Tabulated density and volume per atom for crystals that contain tungsten

The table below lists the density and volume per atom of 9 crystals that contain tungsten. All values were calculated with PBE using VASP 6.6.1.

```
crystal     structure  density (g/cm³)  volume per atom (Å³)
CsW2C6          Fd-3m             4.99                  21.2
TiWSi4           C2/m             6.83                  13.9
Nb2RuWO8         Cmm2             7.19                  11.5
NbWSe4           Cmmm             7.24                  22.7
AlWMo2N4           Cm             7.60                  12.5
WMoSi4           C2/m             7.96                  13.6
TiCo6W         P4/mmm            10.58                  11.5
TiWN             Cmmm            10.99                  12.4
TiTa2WC2N2       P3m1            12.34                  10.9
```

Among the crystals listed, NbWSe4 has the largest volume per atom, at 22.7 Å³, whereas the smallest volume per atom, 10.9 Å³, belongs to TiTa2WC2N2. The volume per atom tends to be smaller where the density is higher.

The tendency does not hold for WMoSi4 and Nb2RuWO8. Here WMoSi4 has the higher density (7.96 g/cm³, against 7.19 g/cm³ for Nb2RuWO8), but its volume per atom, 13.6 Å³, is larger than the 11.5 Å³ found for Nb2RuWO8. The atoms of WMoSi4 are heavier on average than those of Nb2RuWO8, with a mean atomic mass of 65.4 u compared with 49.9 u. This is sufficient to make WMoSi4 the denser of the two, even though its volume per atom is the larger. A further exception is provided by NbWSe4 and TiWSi4. The higher density is found for NbWSe4 (7.24 g/cm³ against 6.83 g/cm³), yet its volume per atom of 22.7 Å³ is larger than the 13.9 Å³ obtained for TiWSi4. NbWSe4 is the denser of the two even though its volume per atom is larger. The reason lies entirely in the atomic masses: the mean atomic mass of NbWSe4 is 98.8 u, against 57.3 u for TiWSi4. The 4 crystals that contain titanium have a mean volume per atom of 12.2 Å³, while the mean for the remaining crystals is 16.3 Å³. The crystals Nb2RuWO8 and NbWSe4 have nearly the same density (7.19 g/cm³ and 7.24 g/cm³), yet their volumes per atom differ clearly (11.5 Å³ and 22.7 Å³).